In the table below, 7 point defects in crystals that contain aluminium are listed together with their maximum gap near the Fermi level and maximum atomic spin moment, which were calculated with HSE06 using VASP 6.6.1. All calculations were performed on structures previously relaxed with PBEsol.

```
crystal,crystal structure,defect,max. gap near the Fermi level (eV),max. spin moment of an atom (μB)
Al3Sb2P,Imm2,"Sn-doped, cell of 30 atoms",0.575,0.161
LaAlO3,R-3c,"Eu-doped, cell of 40 atoms",3.565,5.923
AlTlF4,P4/mmm,12.5% O,3.039,0.658
GaAlP2,P3m1,"Si-doped, cell of 36 atoms",1.613,0.112
Al4AsP3,Cm,"As vacancy, cell of 31 atoms",1.144,0.057
GaAlSb2,P3m1,"Sb-on-Ga antisite, cell of 36 atoms",0.634,0.000
CsAlO2,Fd-3m,"Sn-doped, cell of 32 atoms",3.647,0.242
```

As a rule, the crystals with the larger maximum atomic spin moment are also those with the larger maximum gap near the Fermi level. This does not hold for Sn-doped Al3Sb2P and the As vacancy in Al4AsP3. The maximum atomic spin moment of Sn-doped Al3Sb2P is larger (0.161 μB against 0.057 μB), but its maximum gap near the Fermi level is smaller (0.575 eV against 1.144 eV). The maximum atomic spin moment ranges from 0.000 μB for the Sb-on-Ga antisite in GaAlSb2 to 5.923 μB for Eu-doped LaAlO3.